**Calculated values of maximum zone-centre phonon frequency without LO shift, lattice parameter a and minimum direct gap across crystals with the zinc-blende structure**

This table summarises the maximum zone-centre phonon frequency without LO shift, lattice parameter a and minimum direct gap of 9 crystals with the zinc-blende structure. Each value comes from a PBEsol calculation run in Quantum ESPRESSO 7.5.

```
crystal  max. phonon at Γ, no LO shift (cm⁻¹)  a (Å)  minimum direct gap (eV)
CuI                                     145.6  5.936                      1.2
LiBr                                    291.9  5.806                      4.9
CsCl                                    111.4  7.650                      4.8
KBr                                     121.7  7.284                      4.4
TiGe                                    252.8  5.760                      0.1
NaBr                                    159.2  6.544                      4.1
RbBr                                     92.2  7.643                      4.3
BaS                                     193.8  6.950                      3.3
BeSe                                    510.9  5.129                      4.3
```

At 7.650 Å, the lattice parameter a of CsCl is the largest in the set. At the other end, BeSe has a lattice parameter a of 5.129 Å. On the whole, the maximum zone-centre phonon frequency without LO shift tends to fall as the lattice parameter a rises. BaS and CuI go against this tendency. BaS has the larger lattice parameter a (6.950 Å against 5.936 Å), yet its maximum zone-centre phonon frequency without LO shift is higher (193.8 cm⁻¹ against 145.6 cm⁻¹). A steady rise in the lattice parameter a is seen when a single element is taken down its group: LiBr 5.806 Å, NaBr 6.544 Å, KBr 7.284 Å, RbBr 7.643 Å.